The 8 point defects in crystals that contain titanium in this table are compared by defect formation energy, outward shift of the neighbours and density of states near the Fermi level. The calculations used PBE and were run in Quantum ESPRESSO.

<table>
<tr><th>crystal</th><th>crystal structure</th><th>defect</th><th>defect formation energy (eV)</th><th>mean outward shift of neighbours (Å)</th><th>DOS within 0.4 eV of the Fermi level (states/eV per atom)</th></tr>
<tr><td>TiIrO4</td><td>Pmmm</td><td>Ir vacancy (site 2 of 2), cell of 23 atoms</td><td>3.553</td><td>0.2</td><td>0.44</td></tr>
<tr><td>ZrTiN2</td><td>R-3m</td><td>Ti vacancy, cell of 27 atoms</td><td>2.893</td><td>0.1</td><td>0.30</td></tr>
<tr><td>Hf2TiCN2</td><td>P3m1</td><td>C vacancy, cell of 23 atoms</td><td>1.589</td><td>0.1</td><td>0.32</td></tr>
<tr><td>Ti5CN4</td><td>R-3m</td><td>N vacancy (site 1 of 2), cell of 39 atoms</td><td>2.546</td><td>0.1</td><td>0.40</td></tr>
<tr><td>HfTiC2</td><td>R-3m</td><td>Hf-on-Ti antisite, cell of 28 atoms</td><td>-0.109</td><td>0.0</td><td>0.16</td></tr>
<tr><td>Ti2Zn</td><td>I4/mmm</td><td>Ti vacancy, cell of 26 atoms</td><td>1.894</td><td>-0.1</td><td>0.97</td></tr>
<tr><td>ZrTiC2</td><td>R-3m</td><td>Ti-on-Zr antisite, cell of 28 atoms</td><td>0.205</td><td>-0.1</td><td>0.17</td></tr>
<tr><td>Ti8Si7Ge</td><td>P2/m</td><td>Ti vacancy (next to 8 Si and 4 Ti), cell of 31 atoms</td><td>1.562</td><td>-0.1</td><td>0.67</td></tr>
</table>

The Ir vacancy in TiIrO4 has the highest defect formation energy in the table (3.553 eV). The lowest defect formation energy is found for the Hf-on-Ti antisite in HfTiC2 (-0.109 eV). Sorted by defect formation energy, the crystals fall roughly into the same order by outward shift of the neighbours. A higher defect formation energy usually comes with a larger outward shift of the neighbours. The tendency does not hold for the Ti vacancy in Ti2Zn and the Hf-on-Ti antisite in HfTiC2. The defect formation energy of the Ti vacancy in Ti2Zn, 1.894 eV, is higher than that of the Hf-on-Ti antisite in HfTiC2, -0.109 eV, but its outward shift of the neighbours, -0.1 Å, is smaller than the 0.0 Å of the Hf-on-Ti antisite in HfTiC2. Of the crystals in the table, 4 contain carbon. Their mean defect formation energy is 1.058 eV, against 2.475 eV for the remaining crystals. Similar defect formation energies do not imply similar outward shifts of the neighbours. The C vacancy in Hf2TiCN2 has a defect formation energy of 1.589 eV and the Ti vacancy in Ti8Si7Ge one of 1.562 eV, yet their outward shifts of the neighbours are 0.1 Å and -0.1 Å. Here the defects are neutral. In computing their energies, atoms are taken from or returned to the pure elements.